Summary: mean nearest-neighbour distance and density of crystals of space group P6_3mc

For 8 crystals of space group P6_3mc I computed the mean nearest-neighbour distance and density with MACE-MPA-0+D3(BJ) in MACE 0.3.16. The table gives the results.

\begin{tabular}{lrr}
\hline
crystal & mean nearest-neighbour distance (Å) & density (g/cm³) \\
\hline
BiTeCl & 2.986 & 6.317 \\
Cd4HgSe5 & 2.661 & 5.961 \\
ZnCdSe2 & 2.507 & 5.419 \\
ZnSe & 2.457 & 5.238 \\
AlIn3N4 & 1.993 & 6.241 \\
SiSnC2 & 1.959 & 5.354 \\
SiGeO4 & 1.633 & 2.390 \\
TiCO4 & 1.441 & 2.100 \\
\hline
\end{tabular}

At the top of the range in density is BiTeCl with 6.317 g/cm³, at the bottom TiCO4 with 2.100 g/cm³. As a tendency, I see a larger mean nearest-neighbour distance in the crystals whose density is higher. Compared with ZnCdSe2, AlIn3N4 has a higher density (6.241 g/cm³ against 5.419 g/cm³) and still a mean nearest-neighbour distance that is smaller (1.993 Å against 2.507 Å). The density hardly separates BiTeCl (6.317 g/cm³) from AlIn3N4 (6.241 g/cm³), but the mean nearest-neighbour distance does, at 2.986 Å and 1.993 Å.